For 20 point defects in crystals that contain iridium, the change in volume per atom, density of states near the Fermi level and distance to the site's neighbours were calculated with GPAW 26.7.0 at the PBE level and are given in the table.

| crystal | crystal structure | defect | change in volume (%) | DOS within 0.4 eV of the Fermi level (states/eV per atom) | mean distance to neighbours (Å) |
|---|---|---|---|---|---|
| Ir5Sn7 | I4mm | 14.3% Sb | 0.42 | 0.3 | 3.021 |
| Al2Ir | P4/mmm | Sn-doped, cell of 24 atoms | 0.03 | 0.3 | 2.979 |
| Al5CuIr | P-6m2 | 3.33% Au | 0.34 | 0.4 | 2.814 |
| AgIrRu2 | Pmmm | 25% Pd | 0.99 | 1.1 | 2.786 |
| Ti6Al16Ir7 | Fm-3m | Sn-doped, cell of 29 atoms | 1.81 | 0.4 | 2.752 |
| Al8Cu6IrRu | Cmmm | 16.7% Ni | -1.55 | 0.2 | 2.728 |
| Ti2PtIrSi4 | Pm | 25% Sc | 2.26 | 0.5 | 2.702 |
| PtIrSiGe | Pm | 25% Zn, −1.5% biaxial strain in the (001) plane | -0.31 | 0.3 | 2.689 |
| Al4CuIr | I422 | Ag-doped, cell of 24 atoms | 2.05 | 0.4 | 2.682 |
| Al4RhIr | I4/mmm | Zn-doped, cell of 24 atoms | -0.01 | 0.3 | 2.660 |
| NiIrSi2 | Pmn2_1 | 25% Pt | 2.59 | 0.2 | 2.653 |
| LaIrSi3 | I4mm | 16.7% Al | 1.77 | 0.3 | 2.643 |
| LaIrGe3 | I4mm | 16.7% Ga | -0.04 | 0.3 | 2.624 |
| Al2CuIr | P4/mmm | 25% Zn | -0.03 | 0.3 | 2.618 |
| PdPt2IrSi4 | Pm | 25% Al | 1.33 | 0.2 | 2.616 |
| NiPtIr2Si4 | Pm | 25% Ga | 2.53 | 0.3 | 2.603 |
| Ir2P | antifluorite | Sb-doped, cell of 24 atoms | 3.49 | 0.4 | 2.572 |
| MgAl2Ir | Heusler | Ni-doped, cell of 32 atoms | -1.24 | 0.3 | 2.546 |
| Ir3RuO8 | Cmmm | 12.5% F | 2.33 | 0.5 | 2.107 |
| IrRu3O8 | Pmmm | 12.5% N | 0.01 | 0.6 | 1.932 |

The distance to the site's neighbours is largest for Ir5Sn7 with 14.3% Sb (3.021 Å) and smallest for IrRu3O8 with 12.5% N (1.932 Å). A clear trend of the distance to the site's neighbours with the change in volume per atom is not found for these crystals. Of the crystals in the table, 4 contain ruthenium. Their mean distance to the site's neighbours is 2.388 Å, while that of the others is 2.698 Å.